Listed below are 12 films with (100) faces together with their minimum direct gap, electron affinity and ionisation energy, as calculated in CP2K 2026.2 at the LDA level. Before these calculations, the structures were relaxed using PBEsol, which is not the method used for the values here.

```
crystal           crystal structure                    film  minimum direct gap (eV)  electron affinity (eV)  ionisation energy (eV)
ZrO2(100)                  P4_2/nmc                   7.2 Å                     3.40                   2.948                   6.304
AlIn2As3(100)                  Imm2                   4.2 Å                     1.71                   3.739                   5.348
ZrTiO4(100)                    C2/m                  18.2 Å                     3.28                   4.196                   7.417
Al2Ga2P3Cl3(100)                  –  10 Å, P at the surface                     1.44                   4.482                   5.678
SiGeN2O(100)                   P2_1                   4.8 Å                     2.88                   4.544                   7.293
GaInSe2(100)                 Pmn2_1                   7.9 Å                     0.94                   4.805                   5.478
Al3In2As5(100)                 Imm2                   6.2 Å                     0.60                   4.916                   5.294
Ag2GeS3(100)                 Cmc2_1                  17.5 Å                     0.79                   4.951                   5.708
Zn2GaPN4(100)                   I-4                   4.5 Å                     1.15                   5.083                   5.802
Ag5Br2Cl3(100)                 Immm                   7.8 Å                     0.79                   5.107                   5.894
CdSO4(100)                   Pmn2_1                  13.0 Å                     3.16                   5.144                   7.896
GeO2(100)                      Pbcn                   4.3 Å                     1.92                   6.543                   8.468
```

The ionisation energy ranges from 5.294 eV for Al3In2As5(100) up to 8.468 eV for GeO2(100). The ionisation energy and the minimum direct gap tend to rise together: a higher ionisation energy mostly goes with a larger minimum direct gap. The trend does not hold for Ag5Br2Cl3(100) and AlIn2As3(100). Although the ionisation energy of Ag5Br2Cl3(100) is higher (5.894 eV against 5.348 eV), its minimum direct gap of 0.79 eV is smaller than the 1.71 eV of AlIn2As3(100). The 5 crystals that contain oxygen have a mean ionisation energy of 7.476 eV, the others a mean of 5.600 eV.